**Overview of mean nearest-neighbour distance, formation energy and band gap in crystals of space group P2_1/c**

Below are the mean nearest-neighbour distance, formation energy and band gap of 19 crystals of space group P2_1/c. All values come from r2SCAN calculations run in VASP.

```
crystal    mean nearest-neighbour distance (Å)  formation energy (eV/atom)  band gap (eV)
Y2Si2O7                                 1.7416                       -3.55            5.6
LaYAl2O6                                1.8512                       -3.43            4.0
LaLuAl2O6                               1.8563                       -3.41            3.9
HfSiO4                                  1.8231                       -3.27            3.7
TiSiO4                                  1.7982                       -3.07            1.9
Mg3WO6                                  1.9539                       -2.76            3.6
Ca2TaBiO6                               2.1095                       -2.69            0.3
Ba2TaBiO6                               2.1914                       -2.68            0.0
Sr2TaBiO6                               2.1415                       -2.67            0.0
Na3YCl6                                 2.6723                       -2.31            5.8
SrBiO3                                  2.2256                       -2.03            0.7
CaBiO3                                  2.1846                       -2.03            1.0
RbBS3                                   2.2125                       -0.86            2.7
Ti2SiGe                                 2.5030                       -0.71            0.0
IrAs2                                   2.4437                       -0.57            0.9
NiIrGe2                                 2.3983                       -0.33            0.0
CoPdGe2                                 2.3709                       -0.27            0.0
CuP2                                    2.2092                       -0.17            1.0
HgP2                                    2.2975                        0.02            0.3
```

Ranked by mean nearest-neighbour distance, the crystals largely follow the same ranking in formation energy, but the match is not exact. One exception is Na3YCl6 compared with CuP2. Its mean nearest-neighbour distance of 2.6723 Å exceeds the 2.2092 Å of CuP2, while its formation energy of -2.31 eV/atom is lower than the -0.17 eV/atom of CuP2. A close match in mean nearest-neighbour distance (2.2256 Å for SrBiO3, 2.2092 Å for CuP2) does not carry over to formation energy, which is -2.03 eV/atom for SrBiO3 and -0.17 eV/atom for CuP2.